# Calculated elastic constant C13, elastic constant C12, maximum zone-centre phonon frequency without LO shift and minimum optical phonon frequency for crystals of space group P3m1

This table holds the elastic constant C13, elastic constant C12, maximum zone-centre phonon frequency without LO shift and minimum optical phonon frequency of 13 crystals of space group P3m1. The numbers come from SevenNet-0 calculations run in SevenNet 0.13.0.

```
crystal	C13 (GPa)	C12 (GPa)	max. phonon at Γ, no LO shift (cm⁻¹)	min. optical phonon at Γ (cm⁻¹)
Al2GaBAs4	42.3	48	539	51.1
GeSnCO	79.9	318	515	28.6
TaVN2	183.5	262	508	34.0
MgCo7O8	80.6	92	499	33.2
AlCoAu	106.9	158	401	84.1
AlCoAg	83.8	122	400	82.3
Al2Ga3InP6	48.1	53	398	40.1
AlCoCu	92.0	114	375	111.2
Ca4As2S	20.6	31	287	42.5
MgAg	40.9	47	253	19.3
TaWMoAs3	137.6	144	253	69.5
NiCuSn	112.8	105	226	81.9
PdPtSbI	90.7	112	146	42.0
```

Ca4As2S has the lowest elastic constant C12 of all entries. GeSnCO has the highest elastic constant C12. As a rule, a higher elastic constant C12 comes with a higher elastic constant C13. There may be exceptions. Not all crystals follow it. GeSnCO has a higher elastic constant C12 than NiCuSn, 318 GPa versus 105 GPa. Its elastic constant C13, however, is lower: 79.9 GPa versus 112.8 GPa. Going down a group gives this series: AlCoCu 114 GPa, AlCoAg 122 GPa, AlCoAu 158 GPa. The elastic constant C12 grows with every step.